**Calculated electron affinity and ionisation energy of films that contain germanium**

Using CP2K 2026.2 with PBE+D3(BJ), we calculated the electron affinity and ionisation energy of 8 films that contain germanium. The results are tabulated here. Prior to these calculations, the geometries were relaxed using PBE.

```
crystal            crystal structure    film  electron affinity (eV)  ionisation energy (eV)
MgGeO3(001)                     C2/c  10.3 Å                   4.744                     6.7
ZnGeN2(100)                   Pna2_1  11.0 Å                   4.484                     5.5
Ge3C(11-20)                    P-6m2   9.1 Å                   4.430                     4.5
Si2GeC(11-20)                   P3m1   6.9 Å                   4.389                     4.5
GeSn4C3(11-20)                   R3m   7.5 Å                   4.258                     4.7
SiGe2Pb3C6(10-10)               P31m   5.2 Å                   4.219                     4.3
Cu2GeSe3(100)                   Imm2   4.0 Å                   4.106                     4.8
K2Ge2CS(11-20)                  P3m1   3.5 Å                   2.598                     2.6
```

Crystals with a higher ionisation energy tend to have a larger electron affinity as well. This does not hold for Cu2GeSe3(100) and Ge3C(11-20): Cu2GeSe3(100) has the higher ionisation energy (4.8 eV against 4.5 eV), but its electron affinity is smaller (4.106 eV against 4.430 eV). The highest ionisation energy in the table belongs to MgGeO3(001) (6.7 eV), the lowest to K2Ge2CS(11-20) (2.6 eV). Among the 5 crystals that contain carbon, the mean ionisation energy is 4.1 eV. For all others it is 5.7 eV.